We calculated the minimum optical phonon frequency, formation energy and maximum zone-centre phonon frequency without LO shift for 11 crystals that contain aluminium, using SevenNet-l3i5 in SevenNet, and collected the results in the table that follows.

| crystal | min. optical phonon at Γ (cm⁻¹) | formation energy (eV/atom) | max. phonon at Γ, no LO shift (cm⁻¹) |
|---|---|---|---|
| AlBN2 (R3m) | 279.89 | -0.96 | 965 |
| CaAl2C2 (P-3m1) | 196.80 | -0.28 | 551 |
| LuScAlBiO6 (R3) | 110.07 | -2.75 | 653 |
| Zr5AlSiC3 (R3m) | 63.34 | -0.78 | 596 |
| Zn3Al2O6 (R3m) | 61.83 | -2.09 | 681 |
| AlGa6Sb7 (R3) | 52.22 | -0.14 | 261 |
| AlGa2Sb2As (P3m1) | 42.53 | -0.20 | 316 |
| ScAlN2 (P4/mmm) | 31.85 | -1.43 | 598 |
| YSc6AlN8 (Pm) | 30.33 | -1.75 | 681 |
| Al2SiGeO7 (Cm) | -40.54 | -2.53 | 1079 |
| AlCoCu (Pm) | -100.19 | -0.20 | 416 |

Looking across the table, a higher maximum zone-centre phonon frequency without LO shift tends to come with a lower formation energy. The tendency does not hold for every pair. AlBN2 has the higher maximum zone-centre phonon frequency without LO shift (965 cm⁻¹ against 653 cm⁻¹ for LuScAlBiO6), yet its formation energy of -0.96 eV/atom is higher than that of LuScAlBiO6, at -2.75 eV/atom. The mean maximum zone-centre phonon frequency without LO shift is 804 cm⁻¹ for the 3 crystals that contain oxygen and 548 cm⁻¹ for all the rest. A quick word on the negative numbers below. They are imaginary phonon frequencies written with a minus sign, and having even one of them means this form of the structure is not stable. These calculations don't tell us whether all of these crystals can actually be made, and some of them exist only on paper.